This table gives the longitudinal speed of sound, density of states near the Fermi level, Drude plasma energy and c-axis product of resistivity and mean free path for 13 crystals that contain tantalum. The values come from calculations with r2SCAN, done in the unnamed plane-wave code.

| crystal | longitudinal speed of sound (km/s) | DOS within 0.2 eV of the Fermi level (states/eV per atom) | Drude plasma energy (eV) | c-axis product of resistivity and mean free path (×10⁻¹⁶ Ω m²) |
|---|---|---|---|---|
| Ta2AsP (P-6m2) | 5.562 | 0.1 | 2.015 | 38.17 |
| ZrTaC2 (R-3m) | 7.396 | 0.3 | 6.223 | 9.82 |
| TaW2Mo (P4/mmm) | 5.198 | 0.4 | 6.812 | 10.08 |
| ZrTaN2 (P-6m2) | 6.952 | 0.4 | 4.414 | 7.80 |
| TaSiC2 (R3m) | 6.669 | 0.4 | 3.786 | 13.80 |
| TaMo2 (I4/mmm) | 5.668 | 0.4 | 6.951 | 10.63 |
| Ta2Mo2CN (I-4m2) | 6.245 | 0.4 | 4.448 | 11.06 |
| Ta2Re3 (R-3m) | 5.197 | 0.6 | 6.215 | 10.16 |
| TaMoN (P3m1) | 5.695 | 0.6 | 6.754 | 5.97 |
| Ta3AlRu2 (P4/mmm) | 4.961 | 0.6 | 3.888 | 52.82 |
| Ta2CuW (P4/mmm) | 4.382 | 0.8 | 4.779 | 8.30 |
| TaNbMo (P3m1) | 4.911 | 0.9 | 7.191 | 6.47 |
| TiTaW2 (P4/mmm) | 4.569 | 1.2 | 7.944 | 4.63 |

At the top of the range in longitudinal speed of sound stands ZrTaC2, with 7.396 km/s. At the bottom stands Ta2CuW, with 4.382 km/s. Most crystals with a higher longitudinal speed of sound have a lower density of states near the Fermi level. The rule is not strict. The tendency fails for ZrTaN2 and Ta2AsP. Of the two, ZrTaN2 has the higher longitudinal speed of sound, with 6.952 km/s against 5.562 km/s. But the density of states near the Fermi level of ZrTaN2 is higher: 0.4 states/eV per atom against 0.1 states/eV per atom.